Calculated values of density, volume per atom and formation energy follow for 10 crystals that contain molybdenum. Method: PBE+D3(BJ). Program: the unnamed code. Whether every one of these crystals can actually be made is not something these calculations reveal. Some are known only on paper.

```
crystal,structure,density (g/cm³),volume per atom (Å³),formation energy (eV/atom)
W3MoTe8,Pm,9.4,24.675,-0.12
NbWMo2Te8,Pm,8.4,24.459,-0.26
Ti3W2MoSe12,P-62m,7.0,20.387,-0.79
NbMo3Se8,P-6m2,7.0,20.060,-0.71
HfWMo2Se3S5,Pm,6.9,19.133,-0.93
Nb2WMoS8,Pmm2,5.5,18.054,-1.07
W4Mo3SnS16,P-6m2,6.4,17.972,-0.77
W2MoS6,Cm,7.0,17.334,-0.98
Ta2WMoO11,R3m,5.7,15.768,-2.42
VWMo2O8,Cm,6.9,11.199,-1.94
```

The lowest formation energy is that of Ta2WMoO11, -2.42 eV/atom. The highest is that of W3MoTe8, -0.12 eV/atom. The volume per atom and the formation energy broadly rise together in this table. HfWMo2Se3S5 goes against this. Its volume per atom is larger than that of W4Mo3SnS16 (19.133 Å³ against 17.972 Å³), yet its formation energy is lower (-0.93 eV/atom against -0.77 eV/atom).